### Computed values of distance to the site's neighbours, density of states near the Fermi level and substitution energy for titanium-doped crystals that contain molybdenum

The following table holds calculated distance to the site's neighbours, density of states near the Fermi level and substitution energy for 10 titanium-doped crystals that contain molybdenum. The calculations used PBE and were run in VASP 6.6.1.

```
crystal    crystal structure                      defect  mean distance to neighbours (Å)  DOS within 0.4 eV of the Fermi level (states/eV per atom)  substitution energy (eV)
MoN                 P6_3/mmc  Ti-doped, cell of 32 atoms                             2.14                                                      0.377                    -3.041
Cr2WMoN4                P3m1  Ti-doped, cell of 32 atoms                             2.19                                                      0.584                    -2.470
HfV2MoO8                Cmmm  Ti-doped, cell of 24 atoms                             2.00                                                      0.412                    -2.049
VMo3N4                 P-3m1  Ti-doped, cell of 32 atoms                             2.14                                                      0.433                    -1.009
TaWMoP3                 P3m1  Ti-doped, cell of 24 atoms                             2.51                                                      0.418                    -0.656
W3MoSi7Ge               Amm2  Ti-doped, cell of 24 atoms                             2.63                                                      0.231                    -0.396
Al5CuWMo              P4/mmm  Ti-doped, cell of 32 atoms                             2.81                                                      0.266                     0.035
ScTaMo4                F-43m  Ti-doped, cell of 24 atoms                             3.15                                                      0.636                     0.152
ZrMo2            cubic Laves  Ti-doped, cell of 24 atoms                             3.16                                                      0.651                     0.485
ZrHfMo4                F-43m  Ti-doped, cell of 24 atoms                             3.16                                                      0.643                     0.564
```

- Among the crystals, 3 contain nitrogen. Their distances to the site's neighbours average 2.16 Å, those of the others 2.77 Å.
- Crystals with a higher substitution energy tend to have a larger distance to the site's neighbours as well, though not without exception.
- Compare Ti-doped HfV2MoO8 and Ti-doped MoN: the first has the higher substitution energy, -2.049 eV against -3.041 eV, but its distance to the site's neighbours is smaller, 2.00 Å against 2.14 Å.

Each defect is neutral, and its energy is stated for exchange of atoms with the pure elements.